Using PBEsol in CP2K 2026.2, we calculated the densities of states near the Fermi level of 19 crystals of three elements, which the table below summarizes. Structural relaxation had been carried out with PBE before the present calculations. The mean atomic mass follows from the formula alone and does not depend on the calculations.

| crystal | DOS within 0.2 eV of the Fermi level (states/eV per atom) | mean atomic mass (u) |
|---|---|---|
| Mg2MnB6 (C2/m) | 0.269 | 19 |
| Hf5CN4 (R-3m) | 0.286 | 96 |
| Ti2CN (R-3m) | 0.331 | 30 |
| TiWC (P3m1) | 0.335 | 81 |
| Zn3Pt3Sn2 (Pmm2) | 0.346 | 127 |
| Al4Co3Rh (Im-3m) | 0.409 | 48 |
| In2AgSn (P4/mmm) | 0.422 | 114 |
| InAu2Sb3 (Imm2) | 0.458 | 146 |
| Ni3Cu3Sn2 (R-3m) | 0.465 | 76 |
| In2NiSn (P4/mmm) | 0.496 | 102 |
| HfCo2Si2 (I4/mmm) | 0.528 | 71 |
| TiWSi4 (Amm2) | 0.560 | 57 |
| NbVO4 (Cmmm) | 0.560 | 35 |
| TiNbO4 (I-4m2) | 0.586 | 34 |
| TaCrN2 (P-6m2) | 0.607 | 65 |
| ZrNbO4 (P-4m2) | 0.628 | 41 |
| TiCoSi (P-62m) | 0.754 | 45 |
| TaNbRu2 (P4/mmm) | 0.852 | 119 |
| TiAl2Ni (Heusler) | 1.064 | 40 |

The density of states near the Fermi level spans from 0.269 states/eV per atom for Mg2MnB6 to 1.064 states/eV per atom for TiAl2Ni. Across these crystals, the density of states near the Fermi level does not follow the mean atomic mass in any clear way. Averaged over the 3 crystals that contain carbon, the density of states near the Fermi level is 0.317 states/eV per atom, against 0.563 states/eV per atom for the other crystals.